Calculated Young's modulus and basal-plane phonon-limited resistivity at 300 K of crystals of space group P-6m2

Each row gives the Young's modulus and basal-plane phonon-limited resistivity at 300 K of one of 8 crystals of space group P-6m2, as calculated with PBEsol in the unnamed plane-wave code.

| crystal | Young's modulus (GPa) | basal-plane phonon-limited resistivity at 300 K (μΩ cm) |
|---|---|---|
| Al3Ru3W2 | 196.87 | 94.94 |
| Zr2HfTaN4 | 431.05 | 72.69 |
| HfAlC2 | 167.08 | 60.26 |
| Nb4AlSiN2 | 248.99 | 42.68 |
| TaRuWC | 352.49 | 29.75 |
| TaNbCN | 477.18 | 20.09 |
| Sr2NiCuAs2 | 103.71 | 15.78 |
| CuRh3 | 277.53 | 11.92 |

In this table, Young's modulus and basal-plane phonon-limited resistivity at 300 K show no clear relation. For the 3 crystals that contain tantalum, the mean Young's modulus is 420.24 GPa, against 198.84 GPa for the others.